The table below gives the density, band gap, mean nearest-neighbour distance and maximum zone-centre phonon frequency without LO shift of 17 crystals that contain iodine, calculated with rVV10 in the unnamed code.

```
crystal       structure  density (g/cm³)  band gap (eV)  mean nearest-neighbour distance (Å)  max. phonon at Γ, no LO shift (cm⁻¹)
H9C14I             Pnma            1.905           2.43                                 1.18                                3114.7
CuH12C4I2N20       P4nc            2.284           0.38                                 1.26                                3445.6
PdIClO8              R3            4.044           0.00                                 1.71                                1105.7
PtIClO8              R3            4.949           0.39                                 1.71                                1132.7
Au5HI4           I4/mmm            7.780           0.00                                 2.34                                 132.2
CrI3                R-3            5.255           1.08                                 2.75                                 235.8
TiFeI6               R3            5.169           0.18                                 2.79                                 196.6
PTeI               P3m1            5.162           0.71                                 2.85                                 282.7
AsTeI              P3m1            5.547           0.88                                 2.94                                 199.6
GePbI2Br2          P2/m            5.330           1.76                                 2.99                                 150.5
CdI2               R-3m            5.547           2.02                                 3.04                                 141.4
YPbPI2            P-6m2            4.549           0.56                                 3.05                                 339.6
YI                P-3m1            5.029           0.00                                 3.14                                 196.0
BiTeI            P6_3mc            6.542           1.03                                 3.17                                 146.8
BiTeI              P3m1            6.558           1.01                                 3.17                                 142.8
SnI2               R-3m            4.951           1.57                                 3.23                                 143.5
SnPb2I6           P-3m1            5.659           1.78                                 3.27                                 136.9
```

Of all the crystals listed, SnPb2I6 has the largest mean nearest-neighbour distance (3.27 Å) and H9C14I the smallest (1.18 Å). In most cases, going to a crystal with a higher maximum zone-centre phonon frequency without LO shift brings a smaller mean nearest-neighbour distance. The tendency does not hold everywhere. Take YPbPI2 and Au5HI4: YPbPI2 has the higher maximum zone-centre phonon frequency without LO shift, 339.6 cm⁻¹ against 132.2 cm⁻¹, but its mean nearest-neighbour distance of 3.05 Å is larger than the 2.34 Å of Au5HI4.